**Minimum direct gaps of crystals that contain oxygen from calculation**

We calculate the minimum direct gaps of 15 crystals that contain oxygen with HSE03, using VASP 6.6.1, and collect the results in the table below. The crystal structures were relaxed with r2SCAN before these calculations. Unlike the other columns, the mean atomic mass comes from the chemical formula, not from a calculation.

\begin{tabular}{lrrr}
\hline
crystal & structure & mean atomic mass (u) & minimum direct gap (eV) \\
\hline
ZrHf2TiO8 & C222 & 52 & 4.286 \\
KScTi2O6 & Amm2 & 28 & 4.218 \\
ZrTi2Pb3O9 & P4/mmm & 64 & 2.602 \\
NaSbO3 & Cmcm & 39 & 2.268 \\
BaCaTi2O6 & Amm2 & 37 & 3.757 \\
HfTiO4 & R-3m & 48 & 3.055 \\
ScInO3 & Cm & 42 & 3.866 \\
ZnCdO2 & P3m1 & 52 & 1.024 \\
MgH4Cl2O2 & C2/m & 15 & 6.702 \\
CO2 & P3\_121 & 15 & 8.327 \\
YPO4 & I4\_1/amd & 31 & 7.735 \\
Ti2SiGeO8 & Imm2 & 27 & 2.913 \\
Ba2ZrTiO6 & Pmm2 & 51 & 4.004 \\
Si2CO6 & C2 & 18 & 8.257 \\
TiO2 & Pnma & 27 & 4.584 \\
\hline
\end{tabular}

The minimum direct gap is largest for CO2, at 8.327 eV, and smallest for ZnCdO2, at 1.024 eV. The minimum direct gap and the mean atomic mass mostly move in opposite directions: where the minimum direct gap is larger, the mean atomic mass is usually lower. Compare ZrHf2TiO8 and Ti2SiGeO8: the minimum direct gap is 4.286 eV for ZrHf2TiO8 and 2.913 eV for Ti2SiGeO8, while the mean atomic mass is 52 u and 27 u. So ZrHf2TiO8 has the larger minimum direct gap but a higher mean atomic mass. Ba2ZrTiO6 likewise departs from the pattern when you set it beside NaSbO3. Its minimum direct gap is larger (4.004 eV versus 2.268 eV), but its mean atomic mass is higher, with 51 u against 39 u. The minimum direct gap is 4.286 eV for ZrHf2TiO8 and 4.218 eV for KScTi2O6, almost equal. The mean atomic mass, however, is 52 u for ZrHf2TiO8 and 28 u for KScTi2O6.

The results do not show whether all of these crystals can be made. Some are known only from calculations.